# Minimum direct gaps in crystals that contain indium, calculated values

Calculated data: minimum direct gaps of 16 crystals that contain indium. Method: HSEsol. Program: VASP 6.6.1. Relaxation of the structures was done earlier, with PBEsol. The column for mean atomic mass is not computed. It is taken from the chemical formula.

```
crystal           structure  minimum direct gap (eV)  mean atomic mass (u)
LaInO3     cubic perovskite                    4.492                    60
AlInO3                  R-3                    4.420                    38
ScAl4InN6                Cm                    4.181                    29
Y2GaInO6              P-6m2                    4.155                    46
Sc2GaInO6             P-6m2                    4.133                    37
In6MoO12                R-3                    3.672                    51
ScIn2BiO6             P-3m1                    3.292                    58
YScIn2N4               R-3m                    3.040                    52
Lu2InN3              I4/mmm                    1.825                    84
InBr                   Cmcm                    1.398                    97
Y4Sc3InN8              P2/m                    1.329                    45
In4AsP3               I-42m                    1.073                    78
AlInSbAs                R3m                    0.743                    85
AlInSbAs               P3m1                    0.650                    85
InN             zinc blende                    0.477                    64
AlInTe2                Pnma                    0.335                    99
```

The minimum direct gap of LaInO3 is 4.492 eV, the largest here. The minimum direct gap of AlInTe2 is 0.335 eV, the smallest here. There is a tendency here. Crystals with a higher mean atomic mass usually have a smaller minimum direct gap. LaInO3 goes against this: its mean atomic mass is higher than that of Y4Sc3InN8 (60 u against 45 u), yet its minimum direct gap is larger (4.492 eV against 1.329 eV).